We ran PET-OMAD-S calculations in UPET 0.3.1 for 10 crystals that contain lithium. The table gives the resulting linear thermal expansion coefficient at 300 K and bulk modulus for each of them.

| crystal | linear thermal expansion at 300 K (×10⁻⁶/K) | bulk modulus (GPa) |
|---|---|---|
| LiGa2Rh (Heusler) | 16.07 | 115.10 |
| LiCo2Ge (Heusler) | 10.79 | 164.81 |
| LiGa2AgTe4 (I-4) | 11.23 | 36.20 |
| Na2LiPb (F-43m) | 47.04 | 18.07 |
| LiAlAu2 (Heusler) | 19.36 | 102.72 |
| K2Li2SeS (Imma) | 28.45 | 26.22 |
| LiHfPd2 (Heusler) | 11.33 | 126.11 |
| LiCl (rock salt) | 46.16 | 34.04 |
| LiPt2 (cubic Laves) | 6.08 | 156.46 |
| LiIO3 (P6_3) | 25.29 | 38.71 |

Crystals with a larger linear thermal expansion coefficient at 300 K mostly have a lower bulk modulus. LiGa2Rh and LiGa2AgTe4 go against this tendency. With a linear thermal expansion coefficient at 300 K of 16.07 ×10⁻⁶/K, LiGa2Rh is above LiGa2AgTe4 (11.23 ×10⁻⁶/K), while the bulk modulus of LiGa2Rh, 115.10 GPa, is higher than that of LiGa2AgTe4, 36.20 GPa. LiGa2AgTe4 and LiHfPd2 have nearly the same linear thermal expansion coefficient at 300 K (11.23 ×10⁻⁶/K and 11.33 ×10⁻⁶/K), but clearly different values of the bulk modulus: 36.20 GPa and 126.11 GPa.